# Calculated density of states near the Fermi level and work function of films that contain titanium

The table lists the density of states near the Fermi level and work function of 18 films that contain titanium, calculated with r2SCAN in VASP 6.6.1.

```
crystal        crystal structure    film  DOS within 0.2 eV of the Fermi level (states/eV per atom)  work function (eV)
HfTi4N5(010)                Immm   6.4 Å                                                       0.39                 2.6
ZrTiNbN3(010)               Imm2   8.8 Å                                                       0.42                 2.6
HfTi2CN2(010)               Imm2   4.3 Å                                                       0.47                 2.6
Ti2AlO5(001)                Cmcm  14.5 Å                                                       0.52                 3.2
ZrTi2N3(001)                Immm  18.4 Å                                                       0.41                 3.2
Ti4CN3(11-20)               R-3m   7.5 Å                                                       0.39                 3.2
TiH2(110)               fluorite   4.6 Å                                                       0.53                 3.2
ZrTi2(11-20)               P-6m2   4.7 Å                                                       1.35                 3.4
HfTiN(010)                  Cmmm  14.9 Å                                                       0.70                 3.6
TiVCN(110)                P4/mmm   8.3 Å                                                       0.59                 3.6
Ti5AlSb2(101)             I4/mcm   9.2 Å                                                       1.07                 3.9
TiMoC2(11-20)               R-3m   7.6 Å                                                       0.54                 3.9
Ti3Sn(10-10)            P6_3/mmc  10.1 Å                                                       1.35                 4.3
Ti4Al3(0001)              P6_3/m   6.7 Å                                                       1.09                 4.4
TiB2(10-11)               P6/mmm   8.1 Å                                                       0.22                 4.6
TiPtSi2(100)              Pmn2_1   4.0 Å                                                       0.51                 4.7
TiNiSi4(101)              P4/mmm   6.3 Å                                                       0.34                 5.0
TiAu4(101)                  I4/m   6.7 Å                                                       0.67                 5.0
```

The density of states near the Fermi level and the work function appear to be unrelated for the crystals listed here.